The table below lists the maximum zone-centre phonon frequency without LO shift and minimum optical phonon frequency of 9 crystals that contain carbon, as calculated with PBEsol in VASP 6.6.1. No calculation is involved in the mean atomic mass, which is determined by the formula.

| crystal | max. phonon at Γ, no LO shift (cm⁻¹) | mean atomic mass (u) | min. optical phonon at Γ (cm⁻¹) |
|---|---|---|---|
| PbCO3 (Pnma) | 1475.83 | 53 | 28.85 |
| KAsCO (R3m) | 1743.69 | 36 | 47.22 |
| Ta3W2C5 (R-3m) | 690.94 | 97 | 58.44 |
| HfW2C3 (P-3m1) | 673.16 | 97 | 73.57 |
| HfTa3C4 (P4/mmm) | 644.95 | 96 | 114.35 |
| ZrCO4 (I4_1/amd) | 980.25 | 28 | 118.44 |
| Ta2NbCN2 (P-6m2) | 690.70 | 82 | 123.01 |
| NbMoC2 (P4/mmm) | 597.62 | 53 | 168.73 |
| Zr2CO (P4/mmm) | 531.59 | 53 | 187.73 |

Of the crystals listed, KAsCO has the highest maximum zone-centre phonon frequency without LO shift, 1743.69 cm⁻¹, and Zr2CO has the lowest maximum zone-centre phonon frequency without LO shift, 531.59 cm⁻¹. When the crystals are compared in pairs, the one with the higher minimum optical phonon frequency usually has the lower maximum zone-centre phonon frequency without LO shift. This does not hold for ZrCO4 compared with HfW2C3. With a higher minimum optical phonon frequency, 118.44 cm⁻¹ versus 73.57 cm⁻¹, ZrCO4 nonetheless has a higher maximum zone-centre phonon frequency without LO shift, 980.25 cm⁻¹ versus 673.16 cm⁻¹. Averaged over the 4 crystals that contain oxygen, the maximum zone-centre phonon frequency without LO shift is 1182.84 cm⁻¹. For the remaining crystals the mean is 659.47 cm⁻¹.